## On the ionisation energy and band gap of films with (001) faces

The following table gives the calculated ionisation energy and band gap of 7 films with (001) faces. The calculations were carried out with HSE03 in VASP 6.6.1. Relaxation of the crystal structures had been carried out with r2SCAN before the present calculations were made.

| crystal | crystal structure | film | ionisation energy (eV) | band gap (eV) |
|---|---|---|---|---|
| YbTe(001) | rock salt | 9.3 Å | 5.0 | 2.2 |
| InAs(001) | Pa-3 | 11.3 Å | 5.0 | 0.7 |
| NbInO4(001) | P2/c | 10.3 Å | 7.7 | 3.9 |
| GaAs(001) | Pa-3 | 10.6 Å | 5.0 | 1.1 |
| AlSiP3(001) | Pnma | 9.1 Å | 5.4 | 0.6 |
| Si(001) | Ia-3 | 13.3 Å, H-capped | 4.5 | 0.5 |
| BiVO4(001) | I4_1/a | 5.8 Å | 8.0 | 3.7 |

A tendency is seen for the ionisation energy to increase with the band gap: crystals with a larger band gap mostly show a higher ionisation energy. Comparison of YbTe(001) with AlSiP3(001) shows a departure from this pattern. The band gap of YbTe(001) is larger (2.2 eV compared with 0.6 eV), whereas its ionisation energy is lower (5.0 eV compared with 5.4 eV). The band gap ranges from 0.5 eV for Si(001) to 3.9 eV for NbInO4(001).